The table gives the maximum atomic spin moment, defect formation energy and maximum gap near the Fermi level of 6 point defects in crystals that contain zinc, all of which I computed at the PBEsol level using Quantum ESPRESSO.

| crystal | crystal structure | defect | max. spin moment of an atom (μB) | defect formation energy (eV) | max. gap near the Fermi level (eV) |
|---|---|---|---|---|---|
| MgZnGe2O6 | R3 | Ge vacancy (site 1 of 2), cell of 39 atoms | 0.447 | 10.65 | 2.7 |
| ZnCdSiO4 | I2_12_12_1 | Cd-on-Si antisite, cell of 28 atoms | 0.399 | 10.03 | 1.5 |
| ZnBe3O4 | I-42m | Zn vacancy, +0.5% biaxial strain in the (001) plane, cell of 31 atoms | 0.371 | 5.12 | 3.8 |
| MgZnO2 | P-4m2 | Mg vacancy, cell of 31 atoms | 0.270 | 8.35 | 1.9 |
| Mg4ZnO5 | R-3m | Zn vacancy, cell of 39 atoms | 0.220 | 5.46 | 3.7 |
| ZnCdGe2O6 | R3 | Zn vacancy, cell of 39 atoms | 0.123 | 5.63 | 2.1 |

In terms of defect formation energy, the Ge vacancy in MgZnGe2O6 (10.65 eV) and the Zn vacancy in ZnBe3O4 (5.12 eV) mark the two ends of the set. Crystals with a higher defect formation energy tend to have a smaller maximum gap near the Fermi level. Compare the Ge vacancy in MgZnGe2O6 and the Mg vacancy in MgZnO2. The defect formation energy of the Ge vacancy in MgZnGe2O6 is higher (10.65 eV against 8.35 eV), but its maximum gap near the Fermi level is larger (2.7 eV against 1.9 eV), contrary to the tendency. I consider neutral defects only, with energies taken relative to the pure elements as the reservoirs for exchanged atoms.